### Results for crystals that contain sulfur: formation energy, elastic constant C13 and elastic constant C11

This table holds formation energy, elastic constant C13 and elastic constant C11 of 9 crystals that contain sulfur, all worked out by calculation in UPET with PET-OMat-S.

| crystal | formation energy (eV/atom) | C13 (GPa) | C11 (GPa) |
|---|---|---|---|
| Ti4BS2N (P-3m1) | -1.345 | 108 | 276.53 |
| Cs2BaZrS4 (P-3m1) | -1.315 | 13 | 42.68 |
| Mg5Se4S (R3m) | -1.278 | 31 | 71.24 |
| MgZn4Se4S (R3m) | -0.823 | 31 | 94.18 |
| MgHgS2 (R3m) | -0.763 | 34 | 81.83 |
| Zn8Te3SeS4 (P3m1) | -0.612 | 29 | 89.93 |
| ZnCuS2 (P-4m2) | -0.455 | 68 | 107.96 |
| InAgS2 (R-3m) | -0.356 | 48 | 115.41 |
| GaAuS2 (P-3m1) | -0.071 | 63 | 72.38 |

GaAuS2 has the highest formation energy in the table, at -0.071 eV/atom, and Ti4BS2N the lowest, at -1.345 eV/atom. The elastic constant C13 and the formation energy appear unrelated across this table.